Listed below are 11 crystals with the cubic perovskite structure together with their band gap and mean nearest-neighbour distance, each obtained from an HSE06 calculation in VASP.

```
crystal  band gap (eV)  mean nearest-neighbour distance (Å)
SrSiO3             4.8                                1.978
LuGaO3             4.6                                2.046
PbGeO3             0.9                                2.076
TiGeO3             3.2                                2.079
NaTaO3             3.7                                2.134
KNbO3              2.9                                2.155
HfGeO3             2.6                                2.197
ZrGeO3             2.5                                2.217
BaTiSe3            0.0                                2.723
SrSnSe3            0.0                                2.848
CsPbBr3            2.3                                3.228
```

There is a general tendency for the band gap to be smaller where the mean nearest-neighbour distance is larger, although the pattern is not strict. KNbO3 and PbGeO3 illustrate an exception: the mean nearest-neighbour distance of KNbO3 (2.155 Å) is larger than that of PbGeO3 (2.076 Å), but the band gap of KNbO3 (2.9 eV) is larger than that of PbGeO3 (0.9 eV).